Minimum direct gap and mean nearest-neighbour distance for a set of crystals that contain nitrogen

In the table below are the minimum direct gap and mean nearest-neighbour distance of 12 crystals that contain nitrogen. These values were not taken from elsewhere but calculated by us with PBE+D3 in SIESTA 5.4.2.

```
crystal,structure,minimum direct gap (eV),mean nearest-neighbour distance (Å)
AlIn2N3,I-4m2,0.54,2.055
InAlN2,R3m,0.86,1.964
Mg3CdI2N2,Cmm2,1.02,2.288
SnNCl,P3m1,0.64,2.344
LiH2N,I-4,3.55,1.303
Ge3N4,Fd-3m,1.71,1.953
LiH2N,P4_2/ncm,3.56,1.312
LiH2N,P-42_1m,3.95,1.312
AlGaInN3,Cm,1.32,1.961
CuH4C5SN3,P2_1,1.26,1.257
AlIn2N3,P3m1,0.24,2.035
Ge3Sn3N8,R3,0.74,1.938
```

The table suggests that a larger mean nearest-neighbour distance goes, more often than not, with a smaller minimum direct gap. Against this trend, LiH2N (P4_2/ncm) combines a larger mean nearest-neighbour distance than CuH4C5SN3 (1.312 Å versus 1.257 Å) with a minimum direct gap that is larger (3.56 eV versus 1.26 eV). Another pair that departs from the tendency is Mg3CdI2N2 and AlIn2N3 (P3m1). Although the mean nearest-neighbour distance of Mg3CdI2N2 is larger, at 2.288 Å compared with 2.035 Å, its minimum direct gap is larger, with 1.02 eV against 0.24 eV for AlIn2N3 (P3m1). If we group together the 3 crystals that contain lithium, their mean minimum direct gap comes to 3.69 eV, while the other crystals average 0.93 eV. The largest minimum direct gap in the table belongs to LiH2N (P-42_1m) (3.95 eV), and the smallest to AlIn2N3 (P3m1) (0.24 eV).